Using vdW-DF-cx in SIESTA 5.4.2, elastic constant C44 and effective hole mass were calculated for 6 crystals that contain scandium, and the table gives the results.

```
crystal,structure,C44 (GPa),hole mass (mₑ)
Sc2GaInSe6,R3,22.01,0.8
Sc2GaInS6,R3,26.47,3.2
ScPdAs,half-Heusler,55.15,0.2
ScPdP,half-Heusler,61.49,0.2
Sc2AlN3,I-4m2,70.64,4.6
Sc2AlInN4,P4/mmm,149.25,0.3
```

Sc2AlInN4 shows the highest elastic constant C44 here (149.25 GPa), Sc2GaInSe6 the lowest (22.01 GPa). In this table the elastic constant C44 and the effective hole mass show no clear relation.